This section collects densities of states near the Fermi level for 11 crystals of space group I4_1/amd. The values are results of PBEsol calculations carried out with FLEUR MaX-R8.1. The geometries were taken from an earlier relaxation with r2SCAN. Unlike the other columns, the mean atomic mass is taken from the formula and not from the calculations.

| crystal | DOS within 0.2 eV of the Fermi level (states/eV per atom) | mean atomic mass (u) |
|---|---|---|
| MnB | 0.706 | 32.9 |
| Ti2N | 0.423 | 36.6 |
| Al2Cu | 0.332 | 39.2 |
| ZnCuO2 | 0.702 | 40.2 |
| ZnCdO2 | 0.131 | 52.4 |
| MoB | 0.333 | 53.4 |
| LaSi2 | 0.471 | 65.0 |
| Al2Ir | 0.400 | 82.1 |
| LaGa2 | 0.756 | 92.8 |
| WB | 0.304 | 97.3 |
| Sn | 0.483 | 118.7 |

No clear connection between the mean atomic mass and the density of states near the Fermi level can be seen in these data. Of all entries, ZnCdO2 shows the lowest density of states near the Fermi level, 0.131 states/eV per atom, and LaGa2 the highest, 0.756 states/eV per atom.